The numbers below are calculated, not measured: density of states near the Fermi level, distance to the site's neighbours, substitution energy and change in volume per atom for 7 point defects in crystals that contain titanium, obtained with r2SCAN in VASP.

| crystal | crystal structure | defect | DOS within 0.4 eV of the Fermi level (states/eV per atom) | mean distance to neighbours (Å) | substitution energy (eV) | change in volume (%) |
|---|---|---|---|---|---|---|
| TiMoN2 | P-6 | W-doped, cell of 36 atoms | 0.28 | 2.12 | 0.2 | 0.028 |
| Ti3In | P6_3/mmc | Pb-doped, cell of 24 atoms | 1.08 | 2.97 | 0.2 | 0.388 |
| ZrTiCN | R3m | F-doped, cell of 28 atoms | 0.29 | 2.40 | -0.9 | 1.225 |
| Ti4Si3Ge | Fmmm | Al-doped, cell of 32 atoms | 0.55 | 2.74 | -0.1 | -0.227 |
| TiTaAl6 | Cmmm | In-doped, cell of 32 atoms | 0.30 | 2.87 | 1.1 | 1.479 |
| TiAl3 | I4/mmm | Zr-doped, cell of 36 atoms | 0.40 | 2.86 | -0.1 | 1.318 |
| TiTaCN | R3m | Bi-doped, cell of 28 atoms | 0.30 | 2.36 | 7.5 | 3.710 |

Looking down the columns, crystals with a higher density of states near the Fermi level usually also show a larger distance to the site's neighbours. Al-doped Ti4Si3Ge and In-doped TiTaAl6 go against the trend. The density of states near the Fermi level is higher for Al-doped Ti4Si3Ge (0.55 states/eV per atom versus 0.30 states/eV per atom), but the distance to the site's neighbours of Al-doped Ti4Si3Ge (2.74 Å) is smaller than that of In-doped TiTaAl6 (2.87 Å).

The highest density of states near the Fermi level in the table belongs to Pb-doped Ti3In (1.08 states/eV per atom). The lowest belongs to W-doped TiMoN2 (0.28 states/eV per atom). Averaged over the 3 crystals that contain nitrogen, the density of states near the Fermi level comes to 0.29 states/eV per atom, compared with 0.58 states/eV per atom for the remaining ones. Note on conventions: neutral defects only, and energies relative to the pure elements as the source or sink of atoms.